For 12 point defects in crystals that contain tungsten, we calculated the change in volume per atom and distance to the site's neighbours with LDA, using Quantum ESPRESSO, and collect the results here.

```
crystal    crystal structure                                                              defect  change in volume (%)  mean distance to neighbours (Å)
HfTaW2Se8              P-6m2                                                             12.5% P                 −2.64                             2.62
KWN2F                 P4/mmm                                           O-doped, cell of 30 atoms                 −0.23                             1.88
AlW3C2              P6_3/mmc                                                              25% Ga                 −0.22                             2.89
WMoSe4                 P-6m2                                          Ta-doped, cell of 24 atoms                  0.16                             2.53
HfWN                    P31m                                                             16.7% C                  0.52                             2.15
WMoO6                   P4mm                                          Nb-doped, cell of 32 atoms                  1.01                             1.96
W4Si5Ge3                Amm2                                                              20% Al                  1.17                             2.65
Nb2W2Mo               I4/mmm                                                              25% Hf                  1.25                             2.79
WMoS4                  P-6m2                                                              25% Cl                  1.79                             2.52
WMoB4                    R3m                                          Se-doped, cell of 24 atoms                  4.65                             2.12
WO3                   P4/nmm  P-doped, −0.8% biaxial strain in the (001) plane, cell of 32 atoms                  6.63                             2.20
TaWN2                  P-6m2                                                               25% O                 10.13                             2.43
```

In this set, the distance to the site's neighbours is largest for AlW3C2 with 25% Ga (2.89 Å) and smallest for O-doped KWN2F (1.88 Å). For these crystals, knowing the change in volume per atom says little about the distance to the site's neighbours.